I used UPET 0.3.1 with PET-MAD-S 1.6+D3(BJ) to calculate the lattice parameter a, density and formation energy for 9 crystals with the fluorite structure. The table gives the values I obtained.

```
crystal  a (Å)  density (g/cm³)  formation energy (eV/atom)
SrF2     5.776            4.329                     -4.3146
CaCl2    6.663            2.492                     -2.7905
CaF2     5.432            3.236                     -4.3068
CdCl2    6.486            4.463                     -1.2092
BaBr2    7.672            4.370                     -2.7700
MgF2     4.900            3.518                     -3.7301
CdBr2    6.885            5.541                     -0.9288
CaBr2    7.085            3.733                     -2.4424
BaF2     6.172            4.954                     -4.2581
```

- There is a rough trend in the table. The crystals with a higher formation energy usually also have a larger lattice parameter a.
- An example that breaks the pattern is CdCl2 compared with BaBr2. Its formation energy (-1.2092 eV/atom) is higher than that of BaBr2 (-2.7700 eV/atom), and still its lattice parameter a (6.486 Å) is smaller than the 7.672 Å of BaBr2.
- Likewise, MgF2 has a higher formation energy than SrF2 (-3.7301 eV/atom and -4.3146 eV/atom), while the lattice parameter a I calculated for MgF2, 4.900 Å, is smaller than the 5.776 Å I got for SrF2.
- For the 4 crystals that contain fluorine, I got a mean lattice parameter a of 5.570 Å, compared with 6.958 Å for all other crystals in the table.